### A table of net spin moments per atom for crystals of three elements

The table below lists the net spin moments per atom of 6 crystals of three elements, calculated with revTPSS in VASP 6.6.1. The structures themselves were relaxed with LDA, not with the method used for the values. Mean atomic masses were taken from the formulas, not from the calculations.

| crystal | structure | mean atomic mass (u) | net moment per atom (μB) |
|---|---|---|---|
| FeCoNi | Imm2 | 58 | 1.599 |
| MnNiP | P-62m | 48 | 0.748 |
| VOF | R-3 | 29 | 0.667 |
| VOF | P2_1/c | 29 | 0.667 |
| Fe4Si3Pb | R3 | 64 | 0.518 |
| HfVO4 | Pmc2_1 | 49 | 0.167 |

- Start with the extremes: the net spin moment per atom is largest for FeCoNi, at 1.599 μB, and smallest for HfVO4, at 0.167 μB.
- Sorting by mean atomic mass does not sort the crystals by net spin moment per atom in any clear way, so the two seem unrelated in this table.
- The 3 crystals that contain vanadium have a mean net spin moment per atom of 0.500 μB, the others one of 0.955 μB.